# Computed density of states near the Fermi level and Fermi velocity of crystals with the hcp structure

Let's start with the table. It holds the density of states near the Fermi level and Fermi velocity of 8 crystals with the hcp structure, all computed with PBE in Elk. One thing to keep in mind is that the structures were relaxed with PBEsol before these calculations were done.

```
crystal,DOS within 0.2 eV of the Fermi level (states/eV per atom),mean Fermi velocity (×10⁵ m/s)
Sc,1.935,2.361
La,1.842,3.562
Pt,1.862,3.792
Hf,0.781,4.002
Nb,1.336,5.061
Re,0.848,5.536
Ag,0.286,13.106
In,0.468,14.118
```

If you scan the density of states near the Fermi level column, the top value belongs to Sc with 1.935 states/eV per atom and the bottom value to Ag with 0.286 states/eV per atom. As a rough pattern, crystals with a higher Fermi velocity tend to have a lower density of states near the Fermi level, though not every pair follows it. Not every pair fits. For Pt the Fermi velocity is 3.792 ×10⁵ m/s and for La it is 3.562 ×10⁵ m/s, so Pt is ahead there. Its density of states near the Fermi level, however, is higher: 1.862 states/eV per atom for Pt, 1.842 states/eV per atom for La.